For this table we took 6 crystals that contain calcium and ran PW91+U calculations in VASP to get their density and mean nearest-neighbour distance. We did not compute the mean atomic mass. We just read it off the chemical formula.

```
crystal           mean atomic mass (u)  density (g/cm³)  mean nearest-neighbour distance (Å)
CaCuO2 (P4/mmm)                     34              4.7                                 2.07
CaCdO2 (P4/mmm)                     46              5.1                                 2.29
Ca2Ta2O7 (Fd-3m)                    50              6.3                                 2.07
CaZnIN (R3m)                        62              5.2                                 2.52
CaZnPI (R3m)                        66              3.8                                 2.72
CaZnAsI (R3m)                       77              4.1                                 2.79
```

We saw mean atomic mass follow mean nearest-neighbour distance in the main, so that a larger mean nearest-neighbour distance usually went with a higher mean atomic mass. Take CaCdO2 and Ca2Ta2O7. CaCdO2 had a larger mean nearest-neighbour distance (2.29 Å vs. 2.07 Å) but a lower mean atomic mass (46 u vs. 50 u), which went against the trend.